The following table gives the effective electron mass and minimum direct gap for 13 crystals that contain barium. The values are results of LAK calculations run in VASP. Prior to these calculations, the structures had been relaxed with PBEsol. Mean atomic masses are also listed. They follow from the formula of each crystal rather than from the calculations.

```
crystal                    mean atomic mass (u)  electron mass (mₑ)  minimum direct gap (eV)
Ba2In2O5 (Ima2)                            64.9               0.305                    1.650
BaSnO3 (cubic perovskite)                  60.8               0.218                    2.507
BaSr2Sn3O9 (P-3m1)                         54.2               0.240                    2.756
BaSr2Ti3O9 (P4/mmm)                        40.0               0.638                    2.768
BaSrTi2O6 (Cm)                             41.7               0.859                    2.956
BaTiO3 (R3m)                               46.6               1.148                    3.253
Ba2TiSnO6 (Pmm2)                           53.7               1.671                    3.340
BaSrZr2O6 (Fm-3m)                          50.3               0.521                    3.994
BaZrO3 (cubic perovskite)                  55.3               0.514                    4.126
Ba3Zr2HfO9 (Cmmm)                          61.1               0.515                    4.246
BaSrZr2O6 (P4/mmm)                         50.3               0.516                    4.273
BaSr2Hf3O9 (P-3m1)                         66.1               0.492                    4.767
BaCaBr2F2 (R3m)                            62.5               0.483                    5.256
```

Ordering the crystals by effective electron mass shows that the mean atomic mass mostly runs the other way. Those with a larger effective electron mass usually have a lower mean atomic mass. Against this tendency, BaSr2Hf3O9 has a larger effective electron mass than BaSnO3 (0.492 mₑ and 0.218 mₑ) but a higher mean atomic mass (66.1 u and 60.8 u). Ba2TiSnO6 and BaSr2Ti3O9 also depart from the tendency. The effective electron mass of Ba2TiSnO6 is larger (1.671 mₑ compared with 0.638 mₑ), but its mean atomic mass is higher, at 53.7 u against 40.0 u for BaSr2Ti3O9. The largest effective electron mass in the table belongs to Ba2TiSnO6 (1.671 mₑ), whereas the smallest effective electron mass is found for BaSnO3 (0.218 mₑ).